A table of crystals of three elements with their Young's modulus and elastic constant C33

Let us work through a set of 15 crystals of three elements. Their Young's modulus and elastic constant C33 were calculated with SevenNet at the SevenNet-l3i5 level and are listed below.

```
crystal           Young's modulus (GPa)  C33 (GPa)
TaNb2C3 (I4/mmm)                  415.5        650
Ta4CrC5 (R-3m)                    366.2        408
ZrHfN2 (P-6m2)                    344.9        513
Zr5TiN6 (P-3m1)                   317.1        379
ScAlO3 (R-3)                      234.4        306
MgBe3O4 (P3m1)                    187.2        405
SiPbC2 (R3m)                      180.0        300
CdSiN2 (P3m1)                     147.4        320
FeRhGe (P-62m)                    115.8        178
ScVZn2 (P4/mmm)                    81.3        111
GeSnS2 (P4/mmm)                    72.2        134
FeCoSi4 (R-3m)                     52.4        227
MgZn2Se3 (P3m1)                    47.4         92
SrMg4Ti (P-6m2)                    29.7         45
Hg6Sb3As (R-3m)                    10.3         51
```

In most rows, the elastic constant C33 is higher when the Young's modulus is higher. This is a tendency rather than a strict rule. Compare ScVZn2 and FeCoSi4. ScVZn2 has the higher Young's modulus, 81.3 GPa against 52.4 GPa. But its elastic constant C33, 111 GPa, is lower than the 227 GPa of FeCoSi4.